Computed distance to the site's neighbours and density of states near the Fermi level of selected point defects in crystals that contain tungsten

We calculated the distance to the site's neighbours and density of states near the Fermi level of 6 point defects in crystals that contain tungsten with HSEsol in the unnamed plane-wave code, and the table summarizes the results.

```
crystal   crystal structure                      defect  mean distance to neighbours (Å)  DOS within 0.4 eV of the Fermi level (states/eV per atom)
WSi2                 I4/mmm  Sb-doped, cell of 48 atoms                            2.744                                                        0.2
Ta15W                 Pm-3m  Zr-doped, cell of 32 atoms                            2.928                                                        1.0
NbWSi2C4               P3m1   B-doped, cell of 32 atoms                            2.085                                                        0.2
Rh2WO6             P4_2/mnm  Cr-doped, cell of 36 atoms                            1.919                                                        0.0
WN                  WC type  Cl-doped, cell of 36 atoms                            2.346                                                        0.4
Al2WMo5               P-4m2  Mn-doped, cell of 32 atoms                            2.814                                                        0.4
```

The distance to the site's neighbours ranges from 1.919 Å for Cr-doped Rh2WO6 to 2.928 Å for Zr-doped Ta15W. The density of states near the Fermi level and the distance to the site's neighbours tend to go together in this table: a higher density of states near the Fermi level usually comes with a larger distance to the site's neighbours. Compare Cl-doped WN with Sb-doped WSi2. Although Cl-doped WN has the higher density of states near the Fermi level (0.4 states/eV per atom versus 0.2 states/eV per atom), its distance to the site's neighbours of 2.346 Å is smaller than the 2.744 Å of Sb-doped WSi2.